Computed density, formation energy and lattice parameter a of crystals of space group R-3

Below are the density, formation energy and lattice parameter a of 10 crystals of space group R-3. All values come from LAK calculations run in VASP.

| crystal | density (g/cm³) | formation energy (eV/atom) | a (Å) |
|---|---|---|---|
| La2ZnSiO6 | 6.70 | -3.18 | 5.50 |
| AgSbO3 | 6.48 | -1.34 | 5.37 |
| La2MgSiO6 | 6.28 | -3.48 | 5.43 |
| CaLa2SiO6 | 5.78 | -3.46 | 5.70 |
| BaSnB2O6 | 4.74 | -2.70 | 5.07 |
| AlInB2O6 | 4.64 | -2.70 | 4.67 |
| MgSnB2O6 | 4.48 | -2.60 | 4.73 |
| SrSnB2O6 | 4.46 | -2.71 | 4.98 |
| LiNbO3 | 4.26 | -2.74 | 5.28 |
| CaSnB2O6 | 4.13 | -2.71 | 4.89 |

On the whole, the lattice parameter a goes up with the density: where the density is higher, the lattice parameter a is mostly larger too. The trend does not hold for AlInB2O6 and LiNbO3. The density is 4.64 g/cm³ for AlInB2O6 and 4.26 g/cm³ for LiNbO3, while the lattice parameter a is 4.67 Å for AlInB2O6, which is smaller than the 5.28 Å of LiNbO3. We can follow one group of the periodic table in the series MgSnB2O6 4.48 g/cm³, CaSnB2O6 4.13 g/cm³, SrSnB2O6 4.46 g/cm³, BaSnB2O6 4.74 g/cm³. The density shows no steady trend along it. The highest density in the table belongs to La2ZnSiO6 (6.70 g/cm³), and the lowest to CaSnB2O6 (4.13 g/cm³).